I ran GFN1-xTB calculations in tblite 0.8.0 for 16 crystals that contain tin, and the table gives their mean nearest-neighbour distance and maximum zone-centre phonon frequency without LO shift. The mean atomic mass in the table is not a result of the calculations. It follows from the formula of each crystal.

| crystal | structure | mean nearest-neighbour distance (Å) | mean atomic mass (u) | max. phonon at Γ, no LO shift (cm⁻¹) |
|---|---|---|---|---|
| SnC11 | P-6m2 | 1.6308 | 21 | 2429 |
| Si5SnC6 | C2 | 1.9287 | 28 | 780 |
| Si6SnC | P-42m | 2.2060 | 37 | 474 |
| Si4Ge4SnC | R3m | 2.3566 | 53 | 498 |
| Ge5Sn4C | R3m | 2.4084 | 85 | 583 |
| Si7Sn3 | Imm2 | 2.4425 | 55 | 479 |
| Si8Ge3Sn | P3m1 | 2.4434 | 47 | 451 |
| Si7GeSn2 | Imm2 | 2.4526 | 51 | 460 |
| Si10GeSn5 | P2 | 2.4605 | 59 | 472 |
| Si3Ge2Sn | Imm2 | 2.4620 | 58 | 418 |
| Si6Ge7Sn | R3 | 2.4661 | 57 | 340 |
| Si2Ge3Sn | Cc | 2.4694 | 65 | 350 |
| Si5Sn3 | P-43m | 2.4724 | 62 | 436 |
| Ge4Sn | R3m | 2.5042 | 82 | 248 |
| Si5Sn7 | Pm | 2.5469 | 81 | 447 |
| SiGe4Sn5 | R3m | 2.5697 | 91 | 358 |

Crystals with a higher maximum zone-centre phonon frequency without LO shift mostly have a smaller mean nearest-neighbour distance. Against this trend, Si5Sn7 has a mean nearest-neighbour distance of 2.5469 Å, which is larger than the 2.4661 Å of Si6Ge7Sn, although its maximum zone-centre phonon frequency without LO shift of 447 cm⁻¹ is higher than the 340 cm⁻¹ of Si6Ge7Sn.

The mean maximum zone-centre phonon frequency without LO shift is 459 cm⁻¹ for the 13 crystals that contain silicon and 1087 cm⁻¹ for all other crystals in the table. In this set, SnC11 has the highest maximum zone-centre phonon frequency without LO shift and Ge4Sn the lowest maximum zone-centre phonon frequency without LO shift, with values of 2429 cm⁻¹ and 248 cm⁻¹.